The following table gives calculated values of the defect formation energy and outward shift of the neighbours for 17 point defects in crystals that contain germanium. All calculations were carried out with PET-OMat-S in UPET.

```
crystal     crystal structure                                                      defect  defect formation energy (eV)  mean outward shift of neighbours (Å)
Si2GeSn3N8               Imm2   N vacancy (next to 1 Ge, 1 Si and 2 Sn), cell of 27 atoms                           1.2                                  0.02
Si6GeC5                    Cm            C-on-Si antisite (site 3 of 6), cell of 36 atoms                           3.1                                 -0.24
Si4Ge3C                 P-43m                          Ge-on-C antisite, cell of 32 atoms                          -1.4                                  0.41
Si4Ge2SnC3               P3m1           Sn-on-Si antisite (site 3 of 4), cell of 30 atoms                           0.0                                  0.24
Si7Ge5                   P3m1                  Ge vacancy (site 4 of 5), cell of 35 atoms                           3.5                                 -0.36
HfTa2Ge6                 C222  Ge vacancy (next to 5 Ge, 3 Hf and 2 Ta), cell of 35 atoms                           1.5                                 -0.03
SiGe5N8                    Pm                   N vacancy (site 3 of 8), cell of 27 atoms                           2.3                                 -0.09
Mg2Ge            antifluorite                         Ge-on-Mg antisite, cell of 24 atoms                           2.0                                  0.03
Si2Ge5C                  P3m1            C-on-Si antisite (site 1 of 2), cell of 32 atoms                           1.7                                 -0.28
FeCo2Ge               Heusler                                Fe vacancy, cell of 31 atoms                           0.6                                  0.04
Si3Ge                    P3m1                  Si vacancy (site 9 of 9), cell of 35 atoms                           2.7                                 -0.59
SiGe7                    P3m1                         Ge-on-Si antisite, cell of 72 atoms                          -0.1                                  0.05
Ge2Sn                    P3m1                  Sn vacancy (site 2 of 2), cell of 23 atoms                           2.4                                 -0.39
Si2Ge3Sn                 P3m1                         Ge-on-Sn antisite, cell of 24 atoms                          -0.3                                 -0.12
PdPt3Si3Ge                 Pm  Si vacancy (next to 2 Pd, 4 Pt and 2 Si), cell of 31 atoms                           1.2                                  0.04
Ta4GeC3                 P-43m                                 C vacancy, cell of 63 atoms                           1.7                                 -0.14
Ge7C                     P3m1                  Ge vacancy (site 7 of 7), cell of 31 atoms                           2.2                                 -0.33
```

Of all the crystals listed, the Ge vacancy in Si7Ge5 had the highest defect formation energy and the Ge-on-C antisite in Si4Ge3C the lowest. As a tendency, the defect formation energy decreased across the table as the outward shift of the neighbours increased.

One exception was the Si vacancy in PdPt3Si3Ge: its outward shift of the neighbours was larger than that of the Ge-on-Sn antisite in Si2Ge3Sn (0.04 Å against -0.12 Å), yet its defect formation energy, 1.2 eV, was higher than the -0.3 eV of the Ge-on-Sn antisite in Si2Ge3Sn. The N vacancy in SiGe5N8 and the C-on-Si antisite in Si2Ge5C also ran against the tendency. The N vacancy in SiGe5N8 had the larger outward shift of the neighbours, -0.09 Å against -0.28 Å, but its defect formation energy was higher, 2.3 eV compared with 1.7 eV.

The defects were neutral, and their energies referred to atoms exchanged with the pure elements.